Each row is one of 6 crystals with the fcc structure. The bulk modulus, shear modulus and density come from calculations with PBE. The program was the unnamed code.

```json
[
  {"crystal": "Sr", "bulk modulus (GPa)": 11.93, "shear modulus (GPa)": 6.15, "density (g/cm³)": 2.657},
  {"crystal": "Al", "bulk modulus (GPa)": 78.30, "shear modulus (GPa)": 31.51, "density (g/cm³)": 2.718},
  {"crystal": "Ti", "bulk modulus (GPa)": 107.49, "shear modulus (GPa)": 36.83, "density (g/cm³)": 4.570},
  {"crystal": "Cu", "bulk modulus (GPa)": 142.36, "shear modulus (GPa)": 51.57, "density (g/cm³)": 8.838},
  {"crystal": "Rh", "bulk modulus (GPa)": 258.05, "shear modulus (GPa)": 155.38, "density (g/cm³)": 12.168},
  {"crystal": "Ir", "bulk modulus (GPa)": 349.06, "shear modulus (GPa)": 221.60, "density (g/cm³)": 22.002}
]
```

The highest shear modulus belongs to Ir, with 221.60 GPa. The lowest shear modulus belongs to Sr, with 6.15 GPa. Sort by shear modulus and you also sort by density. Not one crystal is out of place. Measured volumes are usually slightly smaller than those from PBE. Hence the calculated densities are slightly low.